This table covers 9 single layers. For each of them it gives the ionisation energy and electron affinity. The values come from PBE calculations run in Quantum ESPRESSO 7.5. The calculations used structures relaxed earlier with r2SCAN.

| crystal | ionisation energy (eV) | electron affinity (eV) |
|---|---|---|
| Ga2InTe3 | 5.3 | 3.816 |
| GaInTe2 | 5.3 | 3.853 |
| GaIn5Te6 | 5.4 | 3.938 |
| InTe | 5.4 | 3.934 |
| Ga3In3Te2Se4 | 5.5 | 4.094 |
| GeSeS | 5.8 | 5.677 |
| ZrSeS | 6.0 | 5.138 |
| SnSeS | 6.2 | 5.188 |
| HfS2 | 6.4 | 5.021 |

The electron affinity ranges from 3.816 eV for Ga2InTe3 to 5.677 eV for GeSeS. The table shows a tendency. A higher ionisation energy usually comes with a larger electron affinity. HfS2 does not fit this pattern when set beside GeSeS. Its ionisation energy is higher, 6.4 eV against 5.8 eV. Its electron affinity is smaller, 5.021 eV against 5.677 eV.